Using PBE within VASP, we calculated the defect formation energy and density of states near the Fermi level of 11 aluminium vacancies in crystals that contain aluminium. The results are collected in the table.

```
crystal      crystal structure                                      defect  defect formation energy (eV)  DOS within 0.4 eV of the Fermi level (states/eV per atom)
Al2Cu                CdI2 type                Al vacancy, cell of 26 atoms                          1.05                                                       0.31
LaAl2Pb2                 P-3m1                Al vacancy, cell of 29 atoms                          0.25                                                       0.49
Sc3Al2InSb6               P4mm  Al vacancy (site 1 of 2), cell of 47 atoms                          0.32                                                       0.45
Al7Cu                     R-3m  Al vacancy (site 3 of 4), cell of 31 atoms                          0.75                                                       0.39
AlPtMo6                   Pm-3                Al vacancy, cell of 31 atoms                          3.80                                                       0.80
SrAl2Si2                 P-3m1                Al vacancy, cell of 29 atoms                          2.45                                                       0.28
Al2RuB6                   R-3m                Al vacancy, cell of 35 atoms                         −1.56                                                       0.25
Al2Pt             antifluorite                Al vacancy, cell of 47 atoms                          0.97                                                       0.39
ScHf3Al12                 P4mm  Al vacancy (site 1 of 8), cell of 31 atoms                          1.95                                                       0.35
Al5Mo                   P6_322  Al vacancy (site 3 of 3), cell of 35 atoms                          2.00                                                       0.30
BaSrAl7Ge                 P4mm  Al vacancy (site 4 of 5), cell of 29 atoms                          1.10                                                       0.36
```

The defect formation energy ranges from −1.56 eV for the Al vacancy in Al2RuB6 to 3.80 eV for the Al vacancy in AlPtMo6. For the crystals listed, the density of states near the Fermi level shows no evident dependence on the defect formation energy. The energies listed correspond to neutral defects, with the pure elements serving as the reservoir for exchanged atoms.